We calculate the lattice parameter b and density of states near the Fermi level of 6 crystals of space group Immm that contain platinum. We use r2SCAN and run the calculations in the unnamed plane-wave code. The table below shows the results.

| crystal | b (Å) | DOS within 0.2 eV of the Fermi level (states/eV per atom) |
|---|---|---|
| Co2PtSi6 | 5.604 | 0.27 |
| Nb2PtSi2 | 5.227 | 0.33 |
| Au2Pt | 4.063 | 0.37 |
| Pt2W | 3.957 | 0.53 |
| VPt2 | 3.792 | 0.65 |
| PtRh2 | 3.844 | 1.56 |

At the top of the density of states near the Fermi level scale stands PtRh2, with 1.56 states/eV per atom. At the bottom stands Co2PtSi6, with 0.27 states/eV per atom. The lattice parameter b and the density of states near the Fermi level tend to move in opposite directions. A larger lattice parameter b usually goes with a lower density of states near the Fermi level. An exception is PtRh2 against VPt2. Its lattice parameter b is larger (3.844 Å against 3.792 Å), yet its density of states near the Fermi level is higher (1.56 states/eV per atom against 0.65 states/eV per atom).